**Survey of volume per atom and maximum atomic spin moment in crystals that contain cobalt**

For 7 crystals that contain cobalt, the volume per atom and maximum atomic spin moment were calculated with PBE+U in VASP. The results follow. Unlike the other columns, the mean atomic mass requires no calculation, only the formula.

| crystal | structure | mean atomic mass (u) | volume per atom (Å³) | max. spin moment of an atom (μB) |
|---|---|---|---|---|
| CrCoGeO4 | Pnma | 35.4 | 12.0 | 3.72 |
| YNb2CoO8 | P2/c | 38.5 | 12.3 | 3.09 |
| Eu3Al2Co6 | Im-3m | 78.5 | 17.1 | 6.80 |
| K4Co2NiO6 | C2/m | 33.0 | 17.3 | 1.82 |
| Cs2Co2Si2O7 | Pnn2 | 42.4 | 18.8 | 2.66 |
| Eu2InCo2 | P4/mbm | 107.3 | 23.2 | 6.79 |
| Gd5Tl3Co | P6_3/mcm | 162.0 | 27.8 | 7.05 |

No crystal in the table exceeds the volume per atom of Gd5Tl3Co, which is 27.8 Å³. None falls below that of CrCoGeO4, which is 12.0 Å³. Crystals with a higher mean atomic mass tend to have a larger volume per atom as well. The trend does not hold for YNb2CoO8 against K4Co2NiO6. Although YNb2CoO8 has a higher mean atomic mass, 38.5 u compared with 33.0 u, its volume per atom of 12.3 Å³ is smaller than the 17.3 Å³ of K4Co2NiO6.